On the gap between filled and empty levels and maximum atomic spin moment of point defects in crystals that contain oxygen

Calculations with r2SCAN+D4 in VASP 6.6.1 gave the gap between filled and empty levels and maximum atomic spin moment of 6 point defects in crystals that contain oxygen, which are collected in the table below. Prior to these calculations, PBE had been used to relax the crystal structures.

| crystal | crystal structure | defect | gap between filled and empty levels (eV) | max. spin moment of an atom (μB) |
|---|---|---|---|---|
| Si2N2O | Cmc2_1 | N vacancy, cell of 29 atoms | 1.32 | 0.184 |
| SiO2 | P4_2/mnm | P-doped, −3.6% biaxial strain in the (001) plane, cell of 24 atoms | 1.29 | 0.421 |
| Mg3ZnO4 | P4/mmm | N-doped, +1.6% biaxial strain in the (001) plane, cell of 32 atoms | 0.23 | 0.324 |
| ZnBeO2 | P3m1 | Zn vacancy, cell of 35 atoms | 0.02 | 0.348 |
| Li2CuO2 | Immm | Li interstitial, cell of 26 atoms | 0.00 | 0.518 |
| AlGaO3 | Cm | Ga vacancy (6-fold site), cell of 29 atoms | 0.00 | 0.535 |

On the whole, where the gap between filled and empty levels was larger, the maximum atomic spin moment was smaller. Compared with N-doped Mg3ZnO4, P-doped SiO2 had a larger gap between filled and empty levels, 1.29 eV against 0.23 eV, and yet a larger maximum atomic spin moment, 0.421 μB against 0.324 μB, contrary to the tendency. The maximum atomic spin moment ranged from 0.184 μB for the N vacancy in Si2N2O to 0.535 μB for the Ga vacancy in AlGaO3.